We calculate the density and lattice parameter a of 8 crystals of space group Pm-3n with r2SCAN+SOC, using the unnamed code, and collect the results in the table below. We take the mean atomic mass from the formula, not from the calculations.

```
crystal  density (g/cm³)   a (Å)  mean atomic mass (u)
Tl3Au               12.7  5.9547                202.53
In3Au                9.6  5.7291                135.36
IrMo3               13.0  4.9684                120.02
Ga3Au                9.5  5.2220                101.53
GaMo3                9.9  4.9396                 89.39
V3Au                10.3  4.8347                 87.45
Cr3Rh                8.9  4.5930                 64.72
V                    6.3  4.7627                 50.94
```

The lattice parameter a ranges from 4.5930 Å for Cr3Rh to 5.9547 Å for Tl3Au. As a rule, where the mean atomic mass is higher, the lattice parameter a is larger too. One departure is seen for IrMo3, whose mean atomic mass of 120.02 u is higher than the 101.53 u of Ga3Au, while its lattice parameter a of 4.9684 Å is smaller than the 5.2220 Å of Ga3Au.